# Crystals of space group R3m compared by Poisson's ratio and estimated Vickers hardness

Here we collect calculated Poisson's ratio and estimated Vickers hardness for 9 crystals of space group R3m. The calculations used r2SCAN and were run in the unnamed plane-wave code. Keep in mind that the mean atomic mass is taken from the formula and is not an outcome of the calculations.

```
crystal,Poisson's ratio,estimated Vickers hardness (GPa),mean atomic mass (u)
GaInSbP,0.2600,5.2,84
In3BAs2P2,0.3069,4.7,71
GaIn3As2P2,0.2753,5.2,78
GaIn3SbP3,0.2755,5.1,79
GaInAs2,0.2618,5.3,84
AlIn3Sb3As,0.2769,3.9,101
AlIn3Sb3P,0.2781,4.1,96
InBSbP,0.2357,7.4,70
Ga3InSbP3,0.2498,6.5,67
```

The Poisson's ratio and the estimated Vickers hardness tend to move in opposite directions here: a higher Poisson's ratio usually comes with a lower estimated Vickers hardness. Compare In3BAs2P2 with AlIn3Sb3As. Although In3BAs2P2 has the higher Poisson's ratio (0.3069 versus 0.2769), its estimated Vickers hardness of 4.7 GPa is higher than the 3.9 GPa of AlIn3Sb3As.

A word of caution: calculations like these cannot show whether all of these crystals can be made, and a few of them exist only on paper.